Below are lattice parameter b, band gap and mean nearest-neighbour distance of 7 crystals of space group P2_1/m. All values were calculated with PBE+D3(BJ) in the unnamed code.

| crystal | b (Å) | band gap (eV) | mean nearest-neighbour distance (Å) |
|---|---|---|---|
| TaSeS | 3.388 | 0.000 | 2.50 |
| V2O5 | 3.547 | 1.516 | 1.70 |
| As2SeSCl2 | 3.658 | 1.277 | 2.48 |
| Sn2SeS3 | 3.716 | 0.832 | 2.59 |
| Sn2TeS3 | 3.779 | 0.000 | 2.62 |
| Nb2O5 | 3.808 | 2.733 | 1.84 |
| Ta2O5 | 3.814 | 2.999 | 1.86 |

A larger mean nearest-neighbour distance generally goes with a smaller band gap here, though not in every case. One exception: the mean nearest-neighbour distance of Ta2O5 is larger than that of V2O5, 1.86 Å against 1.70 Å, yet its band gap, 2.999 eV, is larger than 1.516 eV.

TaSeS and As2SeSCl2 differ little in mean nearest-neighbour distance, 2.50 Å against 2.48 Å, yet clearly in band gap, 0.000 eV against 1.277 eV. Band gap averages 0.527 eV over the 4 crystals that contain sulfur and 2.416 eV over the remaining ones.

Compared with measurement, band gaps calculated with PBE+D3(BJ) are usually too small.